Calculated Debye temperatures of crystals that contain zinc

Listed below are the Debye temperatures of 12 crystals that contain zinc, as calculated with HISS in the unnamed plane-wave code. No calculation is needed for the mean atomic mass, which follows from the formula alone.

```
crystal        structure  mean atomic mass (u)  elastic Debye temperature (K)
Mg3ZnSi2           Pn-3m                  32.4                          504.8
TiZn2GeO6             R3                  34.7                          683.0
Zn2SiSnO6             R3                  37.4                          677.7
MgZnS2              P3m1                  38.5                          361.6
HfZn2SiO6             R3                  43.3                          625.8
ZnS             wurtzite                  48.7                          370.8
Zn2SeO             P-4m2                  56.4                          337.4
NaZn2AlTe4         I-42m                  86.4                          190.2
Zn3In3AsP2Te3         Cm                  88.4                          265.5
Zn3In3As2PTe3         Cm                  92.0                          257.6
Zn2AlAuTe4         I-42m                 108.1                          218.7
ZnCd3Te4            P3m1                 114.1                          180.8
```

Crystals with a higher Debye temperature mostly have a lower mean atomic mass, though not every pair follows this. Against this tendency, Zn2SiSnO6 has a higher Debye temperature than Mg3ZnSi2 (677.7 K against 504.8 K) but a higher mean atomic mass (37.4 u against 32.4 u). With a Debye temperature of 257.6 K against 190.2 K for NaZn2AlTe4, Zn3In3As2PTe3 has the higher Debye temperature of the two. Here too the tendency fails, since the mean atomic mass of Zn3In3As2PTe3 (92.0 u) is higher than that of NaZn2AlTe4 (86.4 u). Of all entries, TiZn2GeO6 has the highest Debye temperature (683.0 K) and ZnCd3Te4 the lowest (180.8 K).